## Calculated mean nearest-neighbour distance and shear modulus of crystals that contain sulfur

Below you will find 13 crystals that contain sulfur, together with their mean nearest-neighbour distance and shear modulus. These numbers were calculated using LAMMPS 22 Jul 2025 and Stillinger-Weber. The mean atomic mass is included for comparison. It follows from the formula rather than from the calculations.

<table>
<tr><th>crystal</th><th>mean nearest-neighbour distance (Å)</th><th>shear modulus (GPa)</th><th>mean atomic mass (u)</th></tr>
<tr><td>ZnHg2Te2S (Imm2)</td><td>2.598</td><td>17</td><td>125.64</td></tr>
<tr><td>Cd5Hg3Te6SeS (P1)</td><td>2.687</td><td>20</td><td>127.53</td></tr>
<tr><td>Zn3Hg2SeS4 (Imm2)</td><td>2.406</td><td>23</td><td>80.45</td></tr>
<tr><td>Zn2Hg2SeS3 (Pm)</td><td>2.422</td><td>24</td><td>88.39</td></tr>
<tr><td>Cd4Hg2Se5S (P3m1)</td><td>2.598</td><td>28</td><td>106.48</td></tr>
<tr><td>Zn2Cd3TeS4 (I-4m2)</td><td>2.462</td><td>28</td><td>72.38</td></tr>
<tr><td>Zn2Cd2Hg2Se3S3 (Pm)</td><td>2.475</td><td>30</td><td>90.82</td></tr>
<tr><td>ZnCdHg2S4 (P3m1)</td><td>2.453</td><td>31</td><td>88.40</td></tr>
<tr><td>Zn3Cd3Te2Se2S2 (Pc)</td><td>2.484</td><td>31</td><td>84.22</td></tr>
<tr><td>Zn3TeSeS (Imm2)</td><td>2.457</td><td>34</td><td>72.46</td></tr>
<tr><td>Cd12Te2SeS9 (P31m)</td><td>2.548</td><td>35</td><td>82.15</td></tr>
<tr><td>ZnCd4S5 (Cm)</td><td>2.455</td><td>37</td><td>67.53</td></tr>
<tr><td>Zn2Cd4SeS5 (P3m1)</td><td>2.445</td><td>38</td><td>68.31</td></tr>
</table>

Broadly speaking, where the mean atomic mass is higher, the shear modulus is lower. Compare Zn2Cd2Hg2Se3S3 with Zn3Hg2SeS4. Although Zn2Cd2Hg2Se3S3 has the higher mean atomic mass of the two (90.82 u and 80.45 u), its shear modulus of 30 GPa is higher than the 23 GPa of Zn3Hg2SeS4. The 7 crystals that contain mercury have a mean shear modulus of 25 GPa, while the rest have a mean of 34 GPa. Of the crystals in the table, Zn2Cd4SeS5 has the highest shear modulus, at 38 GPa, and ZnHg2Te2S has the lowest, at 17 GPa.